### Net spin moment per atom, mean nearest-neighbour distance and surface energy in a set of films with (001) faces that contain nickel

The net spin moment per atom, mean nearest-neighbour distance and surface energy tabulated here were calculated for 17 films with (001) faces that contain nickel. The calculations used PBEsol and were run in VASP.

\begin{tabular}{lrrrrr}
\hline
crystal & crystal structure & film & net moment per atom (μB) & mean nearest-neighbour distance (Å) & surface energy (J/m²) \\
\hline
NiCu(001) & C2/m & 4.2 Å & 0.187 & 2.413 & 2.15 \\
NiPd(001) & C2/m & 4.3 Å & 0.543 & 2.446 & 2.09 \\
Ni2Pd(001) & C2/c & 6.3 Å & 0.606 & 2.486 & 1.95 \\
Fe3Ni2(001) & Immm & 13.1 Å & 1.833 & 2.409 & 2.53 \\
SrNiO2(001) & Cmcm & 5.6 Å & 0.167 & 2.010 & 1.11 \\
NiWO4(001) & P2/c & 9.8 Å & 0.333 & 1.855 & 1.35 \\
Ni2Pt(001) & P2/m & 18.8 Å & 0.545 & 2.506 & 1.79 \\
AlNiRu(001) & Cmcm & 3.8 Å & 0.319 & 2.467 & 2.34 \\
Ni5Pd(001) & P2/m & 18.3 Å & 0.617 & 2.457 & 2.39 \\
MnFe2Ni3(001) & P2/m & 18.2 Å & 1.584 & 2.437 & 2.52 \\
NiPd3(001) & C2/c & 6.6 Å & 0.480 & 2.583 & 1.73 \\
Co2Ni3(001) & Immm & 12.2 Å & 1.070 & 2.390 & 2.97 \\
Ni(001) & fcc & 5.2 Å & 0.697 & 2.414 & 2.63 \\
FeNi(001) & C2/m & 8.5 Å & 1.701 & 2.378 & 2.75 \\
Ni4Pd(001) & C2/m & 5.3 Å & 0.650 & 2.427 & 2.78 \\
Co2Ni2Cu(001) & Immm & 6.2 Å & 0.999 & 2.374 & 2.93 \\
Co4Ni(001) & Immm & 6.1 Å & 1.493 & 2.359 & 2.92 \\
\hline
\end{tabular}

The net spin moment per atom ranges from 0.167 μB for SrNiO2(001) up to 1.833 μB for Fe3Ni2(001). As a rule, though not without exceptions, the crystals with a higher surface energy are also those with a larger net spin moment per atom.

Co2Ni2Cu(001) and Fe3Ni2(001) illustrate an exception: the surface energy of Co2Ni2Cu(001) (2.93 J/m²) is higher than that of Fe3Ni2(001) (2.53 J/m²), but the net spin moment per atom of Co2Ni2Cu(001) (0.999 μB) is smaller than that of Fe3Ni2(001) (1.833 μB). Averaged over the 3 crystals that contain iron, the net spin moment per atom is 1.706 μB. For the remaining crystals the average is 0.622 μB. Comparing FeNi(001) with Ni4Pd(001) shows that similar surface energies (2.75 J/m², 2.78 J/m²) can coexist with quite different net spin moments per atom (1.701 μB, 0.650 μB).